The following values of band gaps for 12 crystals that contain sodium are calculated, not measured. The calculations used PBE0 as implemented in VASP. Structural relaxation was carried out separately, with LDA, before these values were calculated. Mean atomic masses are taken from the chemical formula rather than from the calculations.

```
crystal     structure  band gap (eV)  mean atomic mass (u)
Na2Cd3Te4       P-43m          2.617                    99
Na2Zn3Te4       P-43m          2.744                    84
Na2Ca3Te4       P-43m          4.503                    75
Na2Mg3Te4       P-43m          3.790                    70
NaSnP          P6_3mc          1.812                    58
NaCdP          P6_3mc          1.623                    55
NaTaNbCuO6         R3          2.770                    46
KNaTaNbO6          R3          4.405                    43
NaBrF          I4/mmm          2.729                    41
NaLiTaNbO6         R3          5.454                    40
NaLiTaVO6          R3          4.308                    36
NaMgP          P6_3mc          2.319                    26
```

- The mean atomic mass and the band gap do not appear to be related in any consistent way here.
- Averaged over the 3 crystals that contain phosphorus, the band gap is 1.918 eV, compared with 3.702 eV for the others.
- The largest band gap here belongs to NaLiTaNbO6 (5.454 eV), and the smallest to NaCdP (1.623 eV).